# Density and elastic constant C44: values for crystals of four elements

Listed here are 8 crystals of four elements with their density and elastic constant C44. The values were calculated with SevenNet-0, using SevenNet.

| crystal | structure | density (g/cm³) | C44 (GPa) |
|---|---|---|---|
| Na2Li2I2O | I4/mmm | 3.43 | 8.38 |
| Al4SbAs2P | P3m1 | 3.51 | 20.53 |
| Cs2LiFeF6 | P-3m1 | 4.01 | 2.41 |
| MgAlInO4 | R3m | 4.73 | 60.24 |
| Ti2MnCdO6 | R3 | 5.08 | 32.81 |
| MgZn4CdO6 | P3m1 | 5.22 | 26.34 |
| ScAlIn2O6 | P-6m2 | 5.37 | 69.58 |
| Ba2ScTaO6 | P4/mmm | 6.86 | 83.47 |

In this table the highest density belongs to Ba2ScTaO6 (6.86 g/cm³) and the lowest to Na2Li2I2O (3.43 g/cm³). There is a general tendency for the density to be higher in crystals with a higher elastic constant C44. The tendency does not hold for MgAlInO4 and MgZn4CdO6. With an elastic constant C44 of 60.24 GPa, MgAlInO4 exceeds MgZn4CdO6 (26.34 GPa), while its density of 4.73 g/cm³ is lower than the 5.22 g/cm³ of MgZn4CdO6.